# Calculated surface energy and mean nearest-neighbour distance of films with (11-20) faces

Calculated values of the surface energy and mean nearest-neighbour distance are given below for 10 films with (11-20) faces. They were obtained with PET-OMAD-S, using UPET.

| crystal | crystal structure | film | surface energy (J/m²) | mean nearest-neighbour distance (Å) |
|---|---|---|---|---|
| B2PN(11-20) | P3m1 | 8.7 Å | 0.18 | 1.630 |
| Zn4HgTe2Se3(11-20) | R3m | 4.2 Å | 0.21 | 2.450 |
| Zn3Te2Se(11-20) | P3m1 | 6.4 Å | 0.33 | 2.494 |
| CsCd4As3(11-20) | R-3m | 6.7 Å | 0.41 | 2.773 |
| Sn2TeSe(11-20) | R-3m | 6.6 Å | 0.54 | 2.904 |
| InP(11-20) | wurtzite | 4.2 Å | 0.57 | 2.492 |
| TaInSe2(11-20) | P-6m2 | 5.1 Å | 0.96 | 2.625 |
| CuAg(11-20) | R-3m | 8.3 Å | 1.35 | 2.567 |
| AuPd(11-20) | R-3m | 5.6 Å | 1.60 | 2.719 |
| ScGaN2(11-20) | R-3m | 6.2 Å | 2.06 | 1.981 |

The highest surface energy in the table is found for ScGaN2(11-20) (2.06 J/m²), and the lowest surface energy for B2PN(11-20) (0.18 J/m²). Within this set of crystals, the surface energy shows no evident dependence on the mean nearest-neighbour distance. Of the crystals listed, 3 contain tellurium. Their mean surface energy is 0.36 J/m², against 1.02 J/m² for the others.